**The mean nearest-neighbour distance and formation energy of crystals that contain antimony**

For this comparison I took 11 crystals that contain antimony and calculated their mean nearest-neighbour distance and formation energy with PBE, using VASP.

| crystal | mean nearest-neighbour distance (Å) | formation energy (eV/atom) |
|---|---|---|
| Ta3SbS10 (P4mm) | 2.33 | -0.3038 |
| Al12Sb2As9P (Pm) | 2.48 | -0.4258 |
| Ga5InSb3P3 (Cm) | 2.50 | -0.2202 |
| Al5GaSb4As2 (Pm) | 2.56 | -0.2471 |
| Zn2HgSbP (P4mm) | 2.65 | 0.1084 |
| Ga2InAu3Sb2 (Pmm2) | 2.65 | -0.0573 |
| In5Sb2As2P (R3m) | 2.69 | -0.1564 |
| GaAlSb2 (P3m1) | 2.69 | -0.1514 |
| In4Sb3As (Cm) | 2.78 | -0.1270 |
| In3Au3Sb2 (Pmm2) | 2.80 | -0.0553 |
| GeSnSb4Te8 (P2/m) | 2.99 | -0.0245 |

- I see a general tendency for the formation energy to be higher when the mean nearest-neighbour distance is larger. It is a tendency, not a law.
- The rule does not hold for In4Sb3As compared with Zn2HgSbP. Its mean nearest-neighbour distance is larger (2.78 Å versus 2.65 Å), but its formation energy is lower (-0.1270 eV/atom versus 0.1084 eV/atom).
- A further case is In5Sb2As2P compared with Ga2InAu3Sb2. Here In5Sb2As2P has the larger mean nearest-neighbour distance (2.69 Å, against 2.65 Å for Ga2InAu3Sb2), and still its formation energy of -0.1564 eV/atom is lower than the -0.0573 eV/atom I obtained for Ga2InAu3Sb2.
- Zn2HgSbP has the highest formation energy here (0.1084 eV/atom), while Al12Sb2As9P sits at the other end with -0.4258 eV/atom.